Calculated maximum shift of a host atom and outward shift of the neighbours for point defects in crystals that contain arsenic

For 10 point defects in crystals that contain arsenic, maximum shift of a host atom and outward shift of the neighbours were computed with PBE+D3(BJ), using GPAW, and are collected below.

| crystal | crystal structure | defect | max. shift of a host atom (Å) | mean outward shift of neighbours (Å) |
|---|---|---|---|---|
| ZrTiAs2Br2 | P2/m | Ti vacancy, cell of 23 atoms | 0.643 | 0.09 |
| AlGaInAs3 | P3m1 | Al-on-Ga antisite, cell of 24 atoms | 0.016 | -0.01 |
| AlGa2AsP2 | P3m1 | As vacancy, cell of 23 atoms | 0.279 | -0.23 |
| Al2AsP | P-4m2 | P-on-As antisite, cell of 32 atoms | 0.064 | -0.06 |
| AlAs | zinc blende | Al vacancy, cell of 31 atoms | 0.194 | -0.19 |
| As4P | Cm | P-on-As antisite (site 8 of 8), cell of 30 atoms | 0.087 | -0.07 |
| Ga3As2P | P3m1 | P vacancy, cell of 23 atoms | 0.681 | -0.20 |
| TiAsCl | P3m1 | As vacancy, +1% biaxial strain in the (0001) plane, cell of 26 atoms | 0.402 | 0.38 |
| As2Se3 | C2/m | Se vacancy (site 2 of 3), cell of 29 atoms | 0.493 | 0.04 |
| As2S3 | C2/m | As vacancy (3-fold site), cell of 29 atoms | 0.264 | 0.08 |

Knowing the outward shift of the neighbours of a crystal here says little about its maximum shift of a host atom. Those that contain phosphorus, 4 in number, average an outward shift of the neighbours of -0.14 Å. For the other crystals the mean is 0.07 Å.